The table lists elastic constant C12, elastic constant C11 and transverse speed of sound for 10 crystals that contain aluminium. We compute all values with LAK in VASP 6.6.1.

```
crystal      structure  C12 (GPa)  C11 (GPa)  transverse speed of sound (km/s)
AlNi         CsCl type     146.91      244.0                               4.0
RbAlO2           Fd-3m      89.43      130.6                               3.6
AlP        zinc blende      64.32      142.8                               4.9
Al3As2P          I-4m2      23.95      154.0                               4.0
YScAlN3           P3m1     139.45      375.7                               5.0
Al3Sb2As          P3m1      31.52      111.1                               3.1
AlSb       zinc blende      36.26       84.6                               2.9
Al2InAsP2         P3m1      46.01      141.7                               3.6
AlInAs2          P-4m2      23.35      122.4                               2.9
CsAlO2           Fd-3m      86.53      142.7                               3.4
```

We see a general tendency for a higher transverse speed of sound to go with a higher elastic constant C11. Not every pair follows the pattern. For RbAlO2 and CsAlO2, the transverse speeds of sound are 3.6 km/s and 3.4 km/s, so RbAlO2 has the higher transverse speed of sound, yet the elastic constants C11 are 130.6 GPa and 142.7 GPa, and the elastic constant C11 of RbAlO2 is the lower one.